The following table gives density and volume per atom for 6 elemental crystals. Each value is a calculated one. The method is TPSS, and the program is VASP.

| crystal | density (g/cm³) | volume per atom (Å³) |
|---|---|---|
| Au (hcp) | 18.7 | 17.47 |
| Ru (hcp) | 12.3 | 13.62 |
| Cu (fcc) | 9.1 | 11.54 |
| Nb (bcc) | 8.6 | 17.99 |
| B (Pmmn) | 2.0 | 8.91 |
| Be (fcc) | 1.9 | 7.87 |

The volume per atom ranges from 7.87 Å³ for Be to 17.99 Å³ for Nb. The volume per atom and the density tend to rise together. A larger volume per atom usually goes with a higher density.

An exception is Nb. Its volume per atom of 17.99 Å³ is larger than the 13.62 Å³ of Ru. Its density of 8.6 g/cm³ is lower than the 12.3 g/cm³ of Ru. Density is the mean atomic mass divided by the volume per atom. With mass in u and volume in Å³, the quotient times 1.6605 gives g/cm³.